## Calculated values of band gap and lattice parameter a for crystals with the wurtzite structure

Calculations with r2SCAN+rVV10, carried out in VASP, gave the band gap and lattice parameter a of 13 crystals with the wurtzite structure shown in the table.

| crystal | band gap (eV) | a (Å) |
|---|---|---|
| BN | 5.7 | 2.54 |
| BeO | 8.5 | 2.69 |
| WN | 0.0 | 2.89 |
| HS | 0.0 | 2.98 |
| TaN | 0.0 | 3.13 |
| GaN | 2.3 | 3.18 |
| TaP | 0.0 | 3.43 |
| BS | 0.0 | 3.44 |
| YCl | 0.0 | 3.59 |
| PtSi | 0.0 | 3.59 |
| CdS | 1.6 | 4.15 |
| MgTe | 3.1 | 4.56 |
| GeTe | 0.3 | 5.03 |

The largest lattice parameter a in the set belonged to GeTe, at 5.03 Å, while BN had the smallest lattice parameter a, at 2.54 Å. The data gave no indication that the lattice parameter a and the band gap were related. For the 4 crystals that contain nitrogen, the lattice parameter a averaged 2.94 Å. The other crystals averaged 3.72 Å.